Calculations with r2SCAN in VASP 6.6.1 gave the volume per atom, formation energy and band gap of 11 crystals of space group Cm. The table shows the results. The mean atomic mass is not a calculated result. It follows from the formula.

| crystal | volume per atom (Å³) | formation energy (eV/atom) | mean atomic mass (u) | band gap (eV) |
|---|---|---|---|---|
| Cu2HgSiTe3S | 25.699 | -0.2165 | 96 | 0.25 |
| Al2InBi2As | 30.558 | -0.1636 | 110 | 0.00 |
| Zr2HfMoC2N2 | 12.362 | -0.8811 | 64 | 0.00 |
| Ta2Nb2CN3 | 10.900 | -1.0375 | 75 | 0.00 |
| Ta2W4C5N | 10.722 | -0.3425 | 98 | 0.00 |
| Ge6TeSe5 | 24.571 | -0.1434 | 80 | 0.51 |
| GePbSb2TeSe4 | 30.103 | -0.2585 | 107 | 0.24 |
| Si8GeSn3 | 25.312 | 0.2398 | 54 | 0.00 |
| ScGa3O6 | 10.639 | -2.4640 | 35 | 3.46 |
| Al6Ni3PtRu2 | 12.704 | -0.8007 | 61 | 0.00 |
| ZrSi3Ge4 | 18.717 | 0.0005 | 58 | 0.00 |

The smallest volume per atom belongs to ScGa3O6 (10.639 Å³). The largest belongs to Al2InBi2As (30.558 Å³). The formation energy tends to follow the volume per atom. When the volume per atom is larger, the formation energy is mostly higher. An exception is GePbSb2TeSe4. Its volume per atom of 30.103 Å³ is larger than the 18.717 Å³ of ZrSi3Ge4. Its formation energy of -0.2585 eV/atom is lower than the 0.0005 eV/atom of ZrSi3Ge4.